Results for crystals that contain manganese: maximum atomic spin moments

We calculate the maximum atomic spin moments of 15 crystals that contain manganese with r2SCAN, using VASP, and collect the values in the table below. All calculations use structures relaxed beforehand with PBEsol. The mean atomic mass in the table follows from the formula and is not a calculated result.

\begin{tabular}{lrr}
\hline
crystal & mean atomic mass (u) & max. spin moment of an atom (μB) \\
\hline
MnAl2Pt4Ir (R-3m) & 135 & 3.9 \\
LaMnAg2 (P4/mmm) & 102 & 4.1 \\
MgMnSb2 (P4/nmm) & 81 & 3.7 \\
Y2Mn2Se7 (Fd-3m) & 76 & 3.4 \\
HfMnSi2 (Pmn2\_1) & 72 & 2.3 \\
MnFeCoNi5 (Pmm2) & 58 & 3.5 \\
Mn2CoNi (Pmmm) & 57 & 3.2 \\
KMnAs (P4/nmm) & 56 & 3.9 \\
MnCuP (P-62m) & 50 & 2.9 \\
Li4Mn4As3P (P4mm) & 42 & 3.5 \\
MnCuO2 (C2/m) & 38 & 3.8 \\
Ti2MnSnO6 (R3) & 37 & 4.5 \\
NbMnO4 (Cmmm) & 35 & 3.7 \\
MnNiO3 (R-3) & 32 & 2.7 \\
MnFeP2O6 (R3m) & 27 & 4.3 \\
\hline
\end{tabular}

Across these crystals, knowing the mean atomic mass tells little about the maximum atomic spin moment. The 3 crystals that contain nickel have a mean maximum atomic spin moment of 3.1 μB, the others a mean of 3.7 μB. Of all entries, Ti2MnSnO6 reaches the largest maximum atomic spin moment (4.5 μB), while HfMnSi2 shows the smallest (2.3 μB). Some of the crystals here exist only on paper, and calculations like these do not tell which of them can be made.